This table gives 12 crystals of space group Pm and their minimum optical phonon frequency and Poisson's ratio. All values come from PET-OMat-S+D3(BJ) calculations run in UPET 0.3.1.

| crystal | min. optical phonon at Γ (cm⁻¹) | Poisson's ratio |
|---|---|---|
| Cd3Hg3Te4S2 | 11.25 | 0.366 |
| In8Se5S3 | 18.54 | 0.274 |
| Zn3Cd3Te4S2 | 20.05 | 0.338 |
| Mn3HgSeS3 | 21.57 | 0.384 |
| Cd4TeSe2S | 26.00 | 0.369 |
| Ga4SbAsP2 | 37.18 | 0.256 |
| Ga2B2Sb2AsP | 49.89 | 0.276 |
| As3PSe6 | 55.17 | 0.265 |
| AlGa3In4N8 | 72.33 | 0.285 |
| SiSnSe2S2 | 91.70 | 0.274 |
| WMoSe2S2 | 120.81 | 0.247 |
| TaReS4 | 127.25 | 0.225 |

Of the crystals in the table, Mn3HgSeS3 has the highest Poisson's ratio, at 0.384. TaReS4 has the lowest, at 0.225. Most crystals with a higher Poisson's ratio show a lower minimum optical phonon frequency. Compare Cd4TeSe2S and In8Se5S3. The Poisson's ratio is 0.369 for Cd4TeSe2S and 0.274 for In8Se5S3. The minimum optical phonon frequency is 26.00 cm⁻¹ for Cd4TeSe2S and 18.54 cm⁻¹ for In8Se5S3. So Cd4TeSe2S has the higher Poisson's ratio but the higher minimum optical phonon frequency. AlGa3In4N8 and Ga4SbAsP2 likewise depart from the pattern. Although AlGa3In4N8 has a higher Poisson's ratio (0.285 versus 0.256), its minimum optical phonon frequency is higher (72.33 cm⁻¹ versus 37.18 cm⁻¹).